The lattice parameter a and density of states near the Fermi level of 11 crystals of space group I4/mmm that contain carbon were calculated with LDA. The program was CP2K. The results are in the table. Note the mean atomic mass column. It is taken from the formula, not from the calculations.

| crystal | a (Å) | mean atomic mass (u) | DOS within 0.2 eV of the Fermi level (states/eV per atom) |
|---|---|---|---|
| Zr4Bi4C | 4.562 | 135 | 0.924 |
| Zr4Sb4C | 4.528 | 96 | 0.813 |
| Ti2Te2C | 4.074 | 73 | 0.920 |
| Sn2CS2 | 4.725 | 63 | 0.267 |
| Zr4CN2 | 4.539 | 58 | 0.498 |
| YAg2B2C | 3.712 | 56 | 0.245 |
| LaC2 | 3.872 | 54 | 0.292 |
| YNi2B2C | 3.471 | 40 | 0.447 |
| YC2 | 3.585 | 38 | 0.245 |
| Sc2BC2 | 3.268 | 25 | 0.360 |
| Si2C | 3.295 | 23 | 0.492 |

There is a trend. A larger lattice parameter a tends to go with a higher mean atomic mass. The trend fails for Sn2CS2 and Zr4Sb4C. Their lattice parameter a values are 4.725 Å and 4.528 Å. Their mean atomic mass values are 63 u and 96 u. The mean atomic mass of Sn2CS2 is lower, although its lattice parameter a is larger.